Calculated values of density of states near the Fermi level and net spin moment per atom for 9 films with (111) faces are collected in the table. The calculations used r2SCAN in VASP 6.6.1. The crystal structures were relaxed beforehand with another method, PBE.

```
crystal,crystal structure,film,DOS within 0.2 eV of the Fermi level (states/eV per atom),net moment per atom (μB)
VPt3(111),Cu3Au type,9.0 Å,1.038,0.276
Fe3Pt(111),Cu3Au type,6.5 Å,1.098,2.338
Fe3Pt2Os3(111),–,"9 Å, Os at the surface",0.936,1.161
FePd3(111),Cu3Au type,9.0 Å,0.640,1.089
CeB6(111),Pm-3m,9.5 Å,0.239,0.134
Co2Ir4P3(111),–,"10 Å, Co at the surface",0.583,0.356
Ni3Pd(111),Cu3Au type,6.3 Å,0.925,0.799
La2CeSn9(111),–,"8 Å, La at the surface",0.732,0.100
Fe3Pd(111),Cu3Au type,6.5 Å,1.062,2.325
```

The density of states near the Fermi level and the net spin moment per atom tend to rise together: a crystal whose density of states near the Fermi level is higher usually has a larger net spin moment per atom. Against the trend, the net spin moment per atom of VPt3(111) (0.276 μB) is smaller than that of FePd3(111) (1.089 μB), even though the density of states near the Fermi level of VPt3(111) is higher, 1.038 states/eV per atom against 0.640 states/eV per atom.

On average, the net spin moment per atom is 1.728 μB for the 4 crystals that contain iron and 0.333 μB for the others. The net spin moment per atom is largest for Fe3Pt(111) (2.338 μB) and smallest for La2CeSn9(111) (0.100 μB).